Overview of formation energy, volume per atom, minimum optical phonon frequency and maximum zone-centre phonon frequency without LO shift for crystals of space group P3m1

Below are 20 crystals of space group P3m1 with their formation energy, volume per atom, minimum optical phonon frequency and maximum zone-centre phonon frequency without LO shift. All values were calculated with PET-OMAD-S in UPET.

| crystal | formation energy (eV/atom) | volume per atom (Å³) | min. optical phonon at Γ (cm⁻¹) | max. phonon at Γ, no LO shift (cm⁻¹) |
|---|---|---|---|---|
| MgHgTe2 | −0.4700 | 34.0 | 20.90 | 240.2 |
| ZnCd3Te4 | −0.3702 | 32.7 | 25.32 | 180.8 |
| Ge2SnPb | 0.1611 | 30.1 | 22.76 | 209.6 |
| Cd8Te3Se4S | −0.4809 | 29.9 | 15.06 | 269.9 |
| Cd3HgTeSe3 | −0.4337 | 29.7 | 20.15 | 185.0 |
| Ga2In4Sb5N | 0.0727 | 29.1 | 22.51 | 565.5 |
| CdSnPbSe3 | −0.4813 | 25.6 | 51.56 | 167.0 |
| Mg2HgS3 | −1.0042 | 23.4 | 34.82 | 359.7 |
| HgGeAsN | 0.3454 | 19.6 | 48.02 | 661.5 |
| LiBSe2 | −0.3080 | 17.8 | 89.38 | 773.1 |
| In6PN5 | 0.0326 | 16.9 | 35.81 | 557.4 |
| Al3CuPt | −0.5939 | 15.3 | 108.90 | 361.8 |
| ZrGeC2 | 0.2523 | 14.1 | 106.28 | 669.6 |
| Al2GaPN2 | −0.6398 | 13.6 | 126.83 | 708.5 |
| Al6AsPN4 | −0.8678 | 13.4 | 49.07 | 763.2 |
| Ga2In3BN6 | −0.1011 | 12.5 | −164.40 | 1112.3 |
| LuYGaN3 | −1.1656 | 12.1 | 76.03 | 572.7 |
| CdSiN2 | −0.2381 | 12.0 | 118.73 | 1064.2 |
| HfWCN | −0.7333 | 11.0 | 124.17 | 722.6 |
| HfAlCN | −0.4431 | 11.0 | 68.46 | 668.5 |

If you compare two crystals, the one with the larger volume per atom usually has the lower maximum zone-centre phonon frequency without LO shift. Take LiBSe2 and LuYGaN3, which do not fit: the volume per atom of LiBSe2 is larger (17.8 Å³, against 12.1 Å³ for LuYGaN3), whilst its maximum zone-centre phonon frequency without LO shift is higher (773.1 cm⁻¹, against 572.7 cm⁻¹). Compare LuYGaN3 and CdSiN2: nearly equal in volume per atom (12.1 Å³, 12.0 Å³), yet clearly apart in maximum zone-centre phonon frequency without LO shift (572.7 cm⁻¹, 1064.2 cm⁻¹). Imaginary phonon frequencies are given as negative numbers in the table. A negative value therefore means the structure isn't stable in this form. It is worth keeping in mind that some of these crystals exist only on paper, and calculations of this sort don't reveal which can be made.